# Table of defect formation energy and density of states near the Fermi level for point defects in crystals that contain calcium

The table lists the defect formation energy and density of states near the Fermi level of 9 point defects in crystals that contain calcium, calculated with PBEsol in the unnamed code.

| crystal | crystal structure | defect | defect formation energy (eV) | DOS within 0.4 eV of the Fermi level (states/eV per atom) |
|---|---|---|---|---|
| CaAl8Au4Si | P4mm | Au-on-Al antisite (site 1 of 4), cell of 28 atoms | −0.2 | 0.29 |
| CaSi2 | R-3m | Si vacancy (site 2 of 2), cell of 23 atoms | 2.4 | 0.27 |
| CaFe2As2 | I4/mmm | Ca-on-Fe antisite, cell of 25 atoms | 2.4 | 0.73 |
| CaAu2Ge2 | I4/mmm | H interstitial, cell of 26 atoms | 0.6 | 0.30 |
| Ca2AgAuSb4 | P-4m2 | Au vacancy, cell of 31 atoms | 1.0 | 0.51 |
| CaHfAg2Sb4 | P4mm | Sb interstitial, cell of 33 atoms | 2.6 | 0.37 |
| BaSrCa8 | P4/m | H interstitial, cell of 31 atoms | −0.7 | 1.23 |
| CaAu5 | F-43m | O interstitial, cell of 25 atoms | −0.3 | 0.27 |
| CaNi3O4 | Pm-3n | O vacancy, cell of 31 atoms | 4.0 | 0.50 |

Within this set, the density of states near the Fermi level does not follow the defect formation energy in any recognizable way. No crystal in the table exceeds the defect formation energy of the O vacancy in CaNi3O4, which is 4.0 eV. None falls below that of the H interstitial in BaSrCa8, which is −0.7 eV. The energies refer to neutral defects, with the pure elements as the source and sink of atoms.